The table below lists the Fermi velocity and formation energy of 20 crystals of two elements, all calculated with RPBE in VASP.

```
crystal     structure  mean Fermi velocity (×10⁵ m/s)  formation energy (eV/atom)
AgW              Cmmm                           5.613                       0.685
NiW2           I4/mmm                           1.986                       0.275
SrB2           P6/mmm                           3.920                       0.221
ZrHf             Cmmm                           3.416                       0.112
LiGa2        fluorite                          11.353                      -0.023
Hf2Cd          I4/mmm                           3.296                      -0.067
CrN         rock salt                           2.181                      -0.228
GaCo        CsCl type                           2.453                      -0.228
Ga2Au    antifluorite                          11.007                      -0.241
NbC              Cmcm                           5.390                      -0.285
CdTe        rock salt                           5.054                      -0.286
TaSi2          I4/mmm                           7.569                      -0.373
CoSi2        fluorite                           7.267                      -0.422
NbN       zinc blende                           3.559                      -0.613
NbC         rock salt                           7.929                      -0.616
NbN          wurtzite                           3.147                      -0.651
NbP              Cmcm                           4.176                      -0.732
TaN         NiAs type                           4.680                      -0.754
MgO2         fluorite                           3.647                      -0.918
ZrN         NiAs type                           4.595                      -1.240
```

In this table, the formation energy does not rise or fall in any consistent way with the Fermi velocity. A mean Fermi velocity of 8.271 ×10⁵ m/s for the 3 crystals that contain gallium compares with 4.554 ×10⁵ m/s for all the others. LiGa2 has the highest Fermi velocity in the table, 11.353 ×10⁵ m/s, and NiW2 the lowest Fermi velocity, 1.986 ×10⁵ m/s.